Calculations with LDA in GPAW gave the shear modulus, density and Debye temperature shown here. The table contains 15 crystals that contain lithium. No calculation was needed for the mean atomic mass. The formula determines it.

```
crystal	shear modulus (GPa)	density (g/cm³)	elastic Debye temperature (K)	mean atomic mass (u)
Li9BiSb2 (Immm)	28	4.24	330.49	42.9
LiGaSe2 (I-42d)	18	4.36	238.27	58.7
NaLi2P (Heusler)	33	1.96	555.84	17.0
NaLi2As (Heusler)	30	2.99	417.69	27.9
Li2AlGaTe4 (I-4)	13	4.54	186.91	77.6
LiAgS (Cmcm)	10	4.71	187.83	49.0
BaLiAs (P-6m2)	26	4.76	262.42	73.1
LiAlS2 (R-3m)	52	2.68	585.60	24.5
Li3As (P6_3/mmc)	34	2.62	474.44	23.9
Li4Zn4PN3 (P-43m)	69	4.76	573.24	30.2
LiAu3 (Cu3Au type)	39	15.87	210.46	149.5
LiAlGe (half-Heusler)	54	3.42	505.30	35.5
Li3HF2 (C2/c)	54	2.13	831.07	10.0
Li2GaInTe4 (I-4)	12	4.96	168.70	88.6
Li2HF (C2/m)	51	1.81	876.12	8.5
```

As a rule, a higher Debye temperature comes with a lower mean atomic mass. The trend is clear but not strict. Li4Zn4PN3 and Li3As form an exception. The Debye temperature of Li4Zn4PN3 is 573.24 K, against 474.44 K for Li3As. The mean atomic mass of Li4Zn4PN3 is 30.2 u, which is higher than the 23.9 u of Li3As. For the 3 crystals that contain gallium, the Debye temperature averages 197.96 K. For all others it averages 484.21 K. The calculations cover crystals that may never have been made. Some of them exist only on paper.